The table gives the surface energy and mean nearest-neighbour distance of 7 films with (110) faces, all of which I computed at the PET-OMAD-S level using UPET.

| crystal | crystal structure | film | surface energy (J/m²) | mean nearest-neighbour distance (Å) |
|---|---|---|---|---|
| TaC(110) | zinc blende | 10.2 Å | 2.499 | 2.0394 |
| InP(110) | rock salt | 9.8 Å | 0.776 | 2.6577 |
| CsCl(110) | CsCl type | 17.3 Å | 0.157 | 3.4838 |
| GePb(110) | zinc blende | 18.2 Å | 0.586 | 2.7446 |
| BP(110) | zinc blende | 8.0 Å | 2.246 | 1.9159 |
| AlAs(110) | zinc blende | 8.0 Å | 0.775 | 2.4379 |
| TiRu(110) | CsCl type | 12.9 Å | 2.614 | 2.5902 |

I find the largest mean nearest-neighbour distance for CsCl(110) and the smallest for BP(110), at 3.4838 Å and 1.9159 Å respectively. Across the table, the mean nearest-neighbour distance and the surface energy broadly move in opposite directions. An exception is found for TiRu(110) and BP(110): the mean nearest-neighbour distance of TiRu(110) is larger (2.5902 Å against 1.9159 Å), yet its surface energy is higher (2.614 J/m² against 2.246 J/m²).